## Product of resistivity and mean free path and basal-plane Drude plasma energy across crystals of two elements

Below are product of resistivity and mean free path and basal-plane Drude plasma energy of 10 crystals of two elements. The values come from optB88-vdW calculations run in SIESTA.

| crystal | structure | resistivity × mean free path (×10⁻¹⁶ Ω m²) | basal-plane Drude plasma energy (eV) |
|---|---|---|---|
| PtRu | P4/mmm | 3.8 | 8.28 |
| CuAg | WC type | 7.9 | 8.73 |
| Cu2Pt | CdI2 type | 8.3 | 7.63 |
| AgPd | WC type | 9.4 | 6.29 |
| Ag2Pt | CdI2 type | 9.5 | 7.39 |
| TaAl | P4/mmm | 13.0 | 4.69 |
| NbS2 | R-3m | 13.3 | 5.06 |
| TaS2 | R-3m | 14.0 | 5.44 |
| ZrH2 | I4/mmm | 19.8 | 3.50 |
| CaSi2 | R-3m | 51.7 | 1.87 |

Crystals with a larger product of resistivity and mean free path mostly have a lower basal-plane Drude plasma energy. An exception: TaS2 has a larger product of resistivity and mean free path than TaAl (14.0 ×10⁻¹⁶ Ω m², 13.0 ×10⁻¹⁶ Ω m²), while its basal-plane Drude plasma energy of 5.44 eV is higher than the 4.69 eV of TaAl. Product of resistivity and mean free path ranges from 3.8 ×10⁻¹⁶ Ω m² for PtRu to 51.7 ×10⁻¹⁶ Ω m² for CaSi2.